Computed values of density, band gap and mean nearest-neighbour distance for crystals that contain oxygen

The table below lists the density, band gap and mean nearest-neighbour distance of 14 crystals that contain oxygen, as I calculated them with AM05 in VASP 6.6.1. The mean atomic mass is listed for reference and follows from the formula alone.

| crystal | structure | density (g/cm³) | mean atomic mass (u) | band gap (eV) | mean nearest-neighbour distance (Å) |
|---|---|---|---|---|---|
| BeSO4 | I-4 | 2.388 | 18 | 7.155 | 1.50 |
| SrCaO2 | P4/mmm | 4.277 | 40 | 3.261 | 2.49 |
| ZnO | P4_2/mmc | 5.640 | 41 | 0.000 | 2.01 |
| WSiO4 | Pnc2 | 8.246 | 46 | 0.000 | 1.80 |
| ScTaO4 | I-4m2 | 6.100 | 48 | 2.696 | 1.99 |
| HfTiO4 | Pmc2_1 | 4.364 | 48 | 2.663 | 1.90 |
| SnO2 | P6_3/mmc | 2.893 | 50 | 1.633 | 1.91 |
| CrReO4 | P-43m | 6.095 | 50 | 0.000 | 1.82 |
| Ba2ZrTaO6 | P4/mmm | 7.569 | 64 | 0.000 | 2.22 |
| BaNaHfBiO6 | F-43m | 7.530 | 64 | 1.443 | 2.23 |
| IrW2MoO8 | Cmm2 | 9.892 | 65 | 0.000 | 1.96 |
| HfTiPb2O6 | Fm-3m | 9.504 | 74 | 2.362 | 2.14 |
| SrHf2PbO6 | P4/mmm | 8.997 | 75 | 3.386 | 2.22 |
| BaPbO2 | R-3m | 6.351 | 94 | 0.000 | 2.32 |

- Where the mean atomic mass is higher, the density tends to be higher too.
- I note SnO2 and WSiO4 as one departure from the rule. The mean atomic mass of SnO2 (50 u) is higher than that of WSiO4 (46 u), and still its density, 2.893 g/cm³, is lower than 8.246 g/cm³.
- SnO2 is less dense than WSiO4 even though its atoms are heavier. The reason is that they take up more room, with a volume per atom of 28.832 Å³ against 9.260 Å³.